### Table of band gaps for crystals of space group Cm

For 8 crystals of space group Cm, the table gives the band gaps. The values come from calculations with HSE06, carried out in VASP. The crystal structures had been relaxed beforehand with a different method, PBE+D3(BJ). The column of mean atomic masses is taken from the formulas rather than computed.

```
crystal      band gap (eV)  mean atomic mass (u)
AlCuBr2Cl2           3.156                  53.5
AlAgBr2Cl2           3.751                  60.9
AlAuBr2Cl2           2.542                  75.8
In6TeSe2S3           1.141                  89.2
In6TeSe3S2           1.213                  93.1
Ga5InTe6             1.306                 102.4
BiSb3Te3Se3          0.361                 119.4
Bi2Sb2Te5Se          0.194                 137.8
```

The mean atomic mass mostly falls as the band gap rises. The tendency does not hold for Ga5InTe6 and In6TeSe2S3. Although the band gap is larger for Ga5InTe6, at 1.306 eV compared with 1.141 eV, its mean atomic mass of 102.4 u is higher than the 89.2 u of In6TeSe2S3. Averaged over the 3 crystals that contain chlorine, the band gap is 3.150 eV. For the remaining crystals the mean is 0.843 eV.